Elastic constant C33 and Poisson's ratio calculated for crystals of two elements

The table below lists the elastic constant C33 and Poisson's ratio of 8 crystals of two elements, all calculated with PBE in VASP.

```json
[
  {"crystal": "WC (wurtzite)", "C33 (GPa)": 568.3, "Poisson's ratio": 0.39},
  {"crystal": "CrSi2 (P6_422)", "C33 (GPa)": 410.6, "Poisson's ratio": 0.18},
  {"crystal": "Ta2Cu (P4/mmm)", "C33 (GPa)": 233.5, "Poisson's ratio": 0.37},
  {"crystal": "TiAs (P6_3/mmc)", "C33 (GPa)": 197.5, "Poisson's ratio": 0.25},
  {"crystal": "HfMn (WC type)", "C33 (GPa)": 164.2, "Poisson's ratio": 0.36},
  {"crystal": "Ag2Cl (CdI2 type)", "C33 (GPa)": 127.6, "Poisson's ratio": 0.39},
  {"crystal": "MgAl (R-3m)", "C33 (GPa)": 103.9, "Poisson's ratio": 0.28},
  {"crystal": "MnSe (wurtzite)", "C33 (GPa)": 72.1, "Poisson's ratio": 0.38}
]
```

The elastic constant C33 and the Poisson's ratio do not appear to be related in any clear way for these crystals.